For 19 crystals of space group P-3m1, the table gives the volume per atom, formation energy and density obtained from PBEsol calculations in the unnamed code. From the formula alone follows the mean atomic mass, which is therefore not a calculated quantity. Calculations of this kind do not show whether all of these crystals can be made, and some exist only on paper.

| crystal | volume per atom (Å³) | mean atomic mass (u) | formation energy (eV/atom) | density (g/cm³) |
|---|---|---|---|---|
| Ce2YO3 | 14.388 | 69.5 | -2.961 | 8.02 |
| Ce2GdO3 | 14.604 | 80.9 | -2.951 | 9.20 |
| LaAl2BiO6 | 13.105 | 49.8 | -2.541 | 6.31 |
| Ca2GeO4 | 13.732 | 31.0 | -2.468 | 3.74 |
| Ca2CdO3 | 13.270 | 40.1 | -2.400 | 5.02 |
| Zr2HfC3 | 12.554 | 66.2 | -0.958 | 8.75 |
| BaSrNi2S6 | 19.863 | 53.5 | -0.956 | 4.47 |
| NbMoN2 | 10.180 | 54.2 | -0.894 | 8.84 |
| Zr2TiC3 | 11.796 | 44.4 | -0.881 | 6.25 |
| CdCu2SnO4 | 14.386 | 52.8 | -0.797 | 6.09 |
| In3Pd2 | 19.614 | 111.5 | -0.500 | 9.44 |
| Al2Ni | 13.502 | 37.6 | -0.310 | 4.62 |
| SrCu2Sb2 | 23.838 | 91.6 | -0.298 | 6.38 |
| CoNi3Cu2Sn6 | 17.145 | 89.5 | -0.191 | 8.67 |
| Ta4W5 | 16.399 | 182.6 | -0.114 | 18.49 |
| Cu3AuSn4 | 19.288 | 107.8 | -0.110 | 9.28 |
| Hg3SeS2 | 21.083 | 124.1 | -0.087 | 9.78 |
| BaB2H2 | 10.900 | 32.2 | 0.010 | 4.90 |
| InBN2 | 12.696 | 38.4 | 0.416 | 5.02 |

The density ranges from 3.74 g/cm³ for Ca2GeO4 to 18.49 g/cm³ for Ta4W5. Taken over the whole table, a higher mean atomic mass is mostly found together with a higher density.

Compare NbMoN2 and SrCu2Sb2. Although the density of NbMoN2 is higher (8.84 g/cm³ against 6.38 g/cm³), its mean atomic mass (54.2 u) is lower than the 91.6 u of SrCu2Sb2. Compared with NbMoN2, SrCu2Sb2 has heavier atoms but a lower density, since they take up more room (23.838 Å³ against 10.180 Å³ per atom). A further case runs counter to this pattern. Of the two, Ca2CdO3 has the higher density (5.02 g/cm³, against 4.47 g/cm³ for BaSrNi2S6), and still its mean atomic mass is lower, with 40.1 u compared with 53.5 u. For BaSrNi2S6, the volume per atom is 19.863 Å³, while for Ca2CdO3 it is 13.270 Å³. That difference makes BaSrNi2S6 the less dense of the two despite its heavier atoms.